## Computed maximum atomic spin moment, formation energy and volume per atom of crystals of space group Imma

Below are maximum atomic spin moment, formation energy and volume per atom of 13 crystals of space group Imma. They come from PBE+U calculations run in VASP.

| crystal | max. spin moment of an atom (μB) | formation energy (eV/atom) | volume per atom (Å³) |
|---|---|---|---|
| CrCoNiO4 | 2.9 | -1.667 | 10.17 |
| LiCrRhO4 | 2.9 | -1.907 | 10.87 |
| ZnCoSnO4 | 2.7 | -1.798 | 12.01 |
| Mn3NiSn2O8 | 4.6 | -1.877 | 12.68 |
| Na2CoNiF7 | 3.3 | -2.562 | 12.78 |
| MgCrCu2F7 | 3.0 | -2.552 | 13.14 |
| MnAgMoO4 | 4.6 | -1.627 | 13.63 |
| KNiPdF5 | 1.8 | -2.253 | 15.22 |
| KFeNiF5 | 3.8 | -2.504 | 15.57 |
| MgTl2FeF7 | 4.4 | -2.774 | 15.93 |
| KVMnF6 | 4.7 | -3.125 | 17.04 |
| RbMn2F5 | 4.7 | -2.884 | 17.69 |
| RbMnTlF6 | 4.6 | -2.637 | 19.94 |

The volume per atom and the formation energy tend to move in opposite directions. The tendency does not hold for MnAgMoO4 and LiCrRhO4. MnAgMoO4 has a larger volume per atom (13.63 Å³ vs. 10.87 Å³). Its formation energy is nonetheless higher (-1.627 eV/atom vs. -1.907 eV/atom). A similar volume per atom does not mean a similar formation energy. Mn3NiSn2O8 and Na2CoNiF7 have 12.68 Å³ and 12.78 Å³, but -1.877 eV/atom and -2.562 eV/atom.